## Point defects in crystals that contain iron compared by defect formation energy, maximum atomic spin moment and outward shift of the neighbours

For 9 point defects in crystals that contain iron, the defect formation energy, maximum atomic spin moment and outward shift of the neighbours were calculated in VASP at the PBEsol level and are listed below.

| crystal | crystal structure | defect | defect formation energy (eV) | max. spin moment of an atom (μB) | mean outward shift of neighbours (Å) |
|---|---|---|---|---|---|
| FeNi | WC type | Ni-on-Fe antisite, cell of 36 atoms | −0.197 | 2.469 | 0.00 |
| MnFeNi6 | Fm-3m | Fe-on-Mn antisite, cell of 32 atoms | 0.047 | 3.198 | −0.02 |
| Cs4LiFeBr8 | P4/mmm | Br vacancy (next to 1 Li), cell of 27 atoms | 0.136 | 3.077 | 0.62 |
| FeCo4Ni3 | P-4m2 | Ni-on-Fe antisite, cell of 32 atoms | 0.241 | 2.666 | 0.00 |
| Fe3Mo | P6_3/mmc | Mo-on-Fe antisite, cell of 24 atoms | 0.985 | 0.839 | 0.06 |
| Al4FeHgS8 | F-43m | S vacancy (next to 3 Al and 1 Hg), cell of 27 atoms | 1.451 | 3.263 | −0.27 |
| Zr3Fe4Sb2 | P-62m | Zr-on-Fe antisite (9-fold site), cell of 27 atoms | 1.928 | 0.773 | 0.20 |
| GdScFe4 | F-43m | Gd vacancy, cell of 23 atoms | 2.820 | 6.642 | −0.08 |
| Fe3N | P6_322 | Fe-on-N antisite, cell of 24 atoms | 4.942 | 2.029 | 0.30 |

Where outward shift of the neighbours is larger, maximum atomic spin moment is usually smaller. One exception: the Br vacancy in Cs4LiFeBr8 has the larger outward shift of the neighbours (0.62 Å against 0.06 Å for the Mo-on-Fe antisite in Fe3Mo), yet its maximum atomic spin moment (3.077 μB) is larger than that of the Mo-on-Fe antisite in Fe3Mo (0.839 μB). The largest outward shift of the neighbours in the table belongs to the Br vacancy in Cs4LiFeBr8 (0.62 Å), the smallest to the S vacancy in Al4FeHgS8 (−0.27 Å). The defects are neutral, and their energies are for atoms exchanged with the pure elements.